Mean nearest-neighbour distance and Young's modulus for crystals that contain nickel

The data set covers 20 crystals that contain nickel. For each crystal it gives mean nearest-neighbour distance and Young's modulus, calculated with PET-OMat-S using UPET.

```
crystal              mean nearest-neighbour distance (Å)  Young's modulus (GPa)
CdNiSe2 (R3m)                                     2.4255                  23.66
LiNiAgTe2 (C2/m)                                  2.6756                  30.44
Cd3Ni3S4 (Pm)                                     2.3089                  40.62
Al2NiCu4Ag (R3m)                                  2.5096                  88.40
Co5Ni3SiGe3 (P3m1)                                2.3638                  90.28
Ni2Ir3Si10 (I4/mmm)                               2.4033                 105.57
MnNiSb6 (C2/m)                                    2.5812                 108.30
Zr2HfNi3 (Amm2)                                   2.6445                 109.72
ZnNi2Cu (Heusler)                                 2.4693                 133.95
Ti3Al6Ni2W (P2/m)                                 2.5664                 152.93
Co5Ni2SiGe3 (P-6m2)                               2.3336                 155.36
Al5In4Ni6 (R3)                                    2.4892                 163.49
MnFeNi (Fmm2)                                     2.4740                 165.90
TiNi4W (C2/m)                                     2.5494                 205.54
MnCoNi6 (Pmm2)                                    2.4700                 209.85
FeCoNi2 (Cmmm)                                    2.4733                 221.76
FeCo6Ni (Pm)                                      2.4763                 226.80
Co2NiPt (C2/m)                                    2.5187                 244.39
VNi4Mo (Pmmn)                                     2.5265                 246.15
Fe5Ni2Pt3 (P4/mmm)                                2.5742                 246.86
```

Sorting by mean nearest-neighbour distance gives no clear order in Young's modulus.